Crystals that contain molybdenum: densities of states near the Fermi level

Below are the densities of states near the Fermi level of 6 crystals that contain molybdenum. The values come from r2SCAN+rVV10 calculations done in VASP, not from measurement. The relaxation of the structures was carried out with PBEsol, before the calculations reported here. Keep in mind that the mean atomic mass comes from the formula alone, not from the calculations.

| crystal | mean atomic mass (u) | DOS within 0.2 eV of the Fermi level (states/eV per atom) |
|---|---|---|
| HfMoS5 (I4mm) | 62 | 0.5 |
| TaNbMo2 (Heusler) | 116 | 0.6 |
| TiMoSi4 (F222) | 43 | 0.3 |
| HfRuMoN3 (I4mm) | 70 | 0.7 |
| TiTaMo (Imma) | 108 | 0.8 |
| MoSi3C4 (P3m1) | 29 | 0.2 |

- As a rule, the density of states near the Fermi level tends to be higher where the mean atomic mass is higher.
- Against the tendency, the density of states near the Fermi level of TaNbMo2 is lower than that of HfRuMoN3 (0.6 states/eV per atom against 0.7 states/eV per atom), even though TaNbMo2 has the higher mean atomic mass (116 u against 70 u).
- Of all entries, TiTaMo has the highest density of states near the Fermi level (0.8 states/eV per atom), while MoSi3C4 has the lowest (0.2 states/eV per atom).